All values below come from PET-OMat-S calculations in UPET 0.3.1 and give the Poisson's ratio, volume per atom and Debye temperature of 7 crystals that contain tantalum.

```
crystal   structure  Poisson's ratio  volume per atom (Å³)  elastic Debye temperature (K)
TaP       rock salt             0.32                 16.17                          341.4
TaNb3P4          Cc             0.26                 16.09                          501.0
TiTaAl6        C2/m             0.21                 15.92                          529.9
TaNb2Co3         Cm             0.42                 14.42                          248.4
ZrHfTaN3      P-3m1             0.31                 11.50                          459.1
TaNb2C3        P2/m             0.27                 11.36                          600.9
TaSi5C6        P3m1             0.23                 11.12                          764.6
```

At the top in Poisson's ratio stands TaNb2Co3 with 0.42, at the bottom TiTaAl6 with 0.21. A higher Debye temperature mostly comes with a lower Poisson's ratio. Not every pair follows the rule. The Debye temperature of TaNb2C3 is higher than that of TaNb3P4, 600.9 K against 501.0 K, yet its Poisson's ratio, 0.27, is higher than that of TaNb3P4, 0.26.